## Calculated work function and surface energy for films that contain sulfur

Listed here are 14 films that contain sulfur with their work function and surface energy, as calculated with PBE in VASP 6.6.1.

| crystal | crystal structure | film | work function (eV) | surface energy (J/m²) |
|---|---|---|---|---|
| TeS3(111) | Im-3m | 4.8 Å | 5.87 | 0.0 |
| VS(100) | Pnma | 11.7 Å | 4.96 | 1.0 |
| Al2CS(11-20) | R-3m | 8.0 Å | 4.78 | 1.5 |
| ReTeS(001) | F-43m | 15.3 Å | 4.71 | 0.5 |
| Ni3S2(10-11) | R32 | 4.1 Å | 4.66 | 0.7 |
| KMnS2(001) | C2/c | 7.3 Å | 4.51 | 0.5 |
| Pb2SeS(11-20) | R-3m | 6.4 Å | 4.34 | 0.5 |
| Ga3SbS4(100) | I4/mmm | 5.5 Å | 4.20 | 0.1 |
| MnS(001) | rock salt | 20.4 Å | 4.09 | 0.3 |
| TaInS2(11-20) | P-6m2 | 5.0 Å | 4.02 | 1.0 |
| CaMg2Sn2S5(100) | I4/mmm | 6.0 Å | 3.98 | 0.7 |
| Zr2CS(11-20) | P6_3/mmc | 5.1 Å | 3.43 | 2.1 |
| ZrS(110) | P4/nmm | 10.2 Å | 3.08 | 0.6 |
| Rb2PtS2(100) | Immm | 3.7 Å | 3.06 | 0.5 |

Of the crystals listed, TeS3(111) has the largest work function, 5.87 eV, and Rb2PtS2(100) the smallest, 3.06 eV. In this table the surface energy and the work function show no clear relation.